Calculated work function and density of states near the Fermi level for films that contain nitrogen

Below are 10 films that contain nitrogen. For each one, the table shows the work function and density of states near the Fermi level that come out of our PBE calculations in the unnamed code.

```
crystal          crystal structure                    film  work function (eV)  DOS within 0.2 eV of the Fermi level (states/eV per atom)
ZrHfN(100)                  Pmn2_1                   8.2 Å               3.179                                                      0.808
ZrTiInN(11-20)               P-6m2                   6.4 Å               3.322                                                      0.643
ZrHfNbN3(11-20)               P3m1                   4.8 Å               3.537                                                      0.497
Zr2Nb3N5(11-20)                  –  8 Å, Zr at the surface               3.608                                                      0.665
ZrHf3N4(100)                  Imm2                   4.8 Å               3.741                                                      0.658
TaNbN(100)                  P4/nmm                   4.7 Å               3.774                                                      0.795
ZrHf5N6(10-10)               P-62m                   9.5 Å               3.982                                                      0.557
Sc2CN(110)                  P4/mmm                  11.5 Å               4.130                                                      0.518
HfW5N6(10-10)                P-31m                   4.3 Å               4.405                                                      0.762
ZrTa2N3(10-10)               P-62m                   4.6 Å               4.762                                                      0.559
```

We find no clear link between work function and density of states near the Fermi level across this table.